### Computed mean nearest-neighbour distances across crystals of space group Pm

Below are 20 crystals of space group Pm with their mean nearest-neighbour distances, as calculated using MACE with MACE-MPA-0. Unlike the other columns, the mean atomic mass is taken from the formula rather than calculated.

```
crystal        mean atomic mass (u)  mean nearest-neighbour distance (Å)
ZrSiGeN4                      35.42                               1.8257
LaYH2O4                       36.73                               1.6558
Si5Sn                         43.19                               2.4103
TiTaNb2O8                     45.22                               1.9881
TiNb2WO8                      45.46                               2.0085
Ni8Si7Ge                      46.17                               2.2917
ZrHfTi2Si4                    59.72                               2.5223
Ti2PdIrSi4                    63.34                               2.4556
HfTi3Si2Ge2                   65.44                               2.5347
Hf3Ti2MoN6                    67.60                               2.1640
Fe3Rh3AsP2                    68.13                               2.3394
HfTi2Co3SiGe2                 69.37                               2.4476
IrRu3Si4                      75.97                               2.4471
Co2NiIrGe4                    82.41                               2.3853
NiPdPt2Si4                    83.45                               2.3859
Si5GeSb8                      84.80                               2.6625
NiIrSiGe                      87.91                               2.3789
TiNbTe2Se2                    92.32                               2.6399
PdIrSiGe                      99.84                               2.4673
Cu2Ag10Sn3Sb                 105.23                               2.9006
```

At the top of the mean nearest-neighbour distance range sits Cu2Ag10Sn3Sb with 2.9006 Å. At the bottom is LaYH2O4 with 1.6558 Å. By and large, mean atomic mass increases along with mean nearest-neighbour distance across these crystals. Compare ZrHfTi2Si4 with NiIrSiGe. The mean nearest-neighbour distance of ZrHfTi2Si4 is larger (2.5223 Å against 2.3789 Å), yet its mean atomic mass (59.72 u) is lower than that of NiIrSiGe (87.91 u). Close in mean nearest-neighbour distance (2.4103 Å vs. 2.3859 Å), Si5Sn and NiPdPt2Si4 still differ clearly in mean atomic mass: 43.19 u against 83.45 u.